Crystals that contain selenium: mean nearest-neighbour distance, band gap and density

We calculated the mean nearest-neighbour distance, band gap and density of 9 crystals that contain selenium with PBEsol, using VASP 6.6.1. The values are collected below.

| crystal | structure | mean nearest-neighbour distance (Å) | band gap (eV) | density (g/cm³) |
|---|---|---|---|---|
| K5NaSe3 | P-62m | 3.055 | 1.160 | 2.364 |
| Li2CdSnSe4 | I-42m | 2.530 | 1.170 | 4.549 |
| Sc3Se3N | P-62m | 2.314 | 0.000 | 4.697 |
| MgCr2Se4 | spinel | 2.522 | 0.741 | 4.940 |
| Ba2GeTeSe2S | Pm | 2.603 | 1.014 | 5.098 |
| MgZn2Se3 | Immm | 2.634 | 0.000 | 5.708 |
| Zr3HfSe8 | P-4m2 | 2.668 | 0.257 | 6.470 |
| Sn5Te4Se | I4/mmm | 3.069 | 0.000 | 6.511 |
| Hg5TeSe2S2 | C222 | 2.625 | 0.000 | 7.852 |

Crystals with a higher density mostly have a smaller band gap. Compare Zr3HfSe8 and Sc3Se3N: the density of Zr3HfSe8 is higher (6.470 g/cm³ against 4.697 g/cm³), while its band gap of 0.257 eV is larger than the 0.000 eV of Sc3Se3N.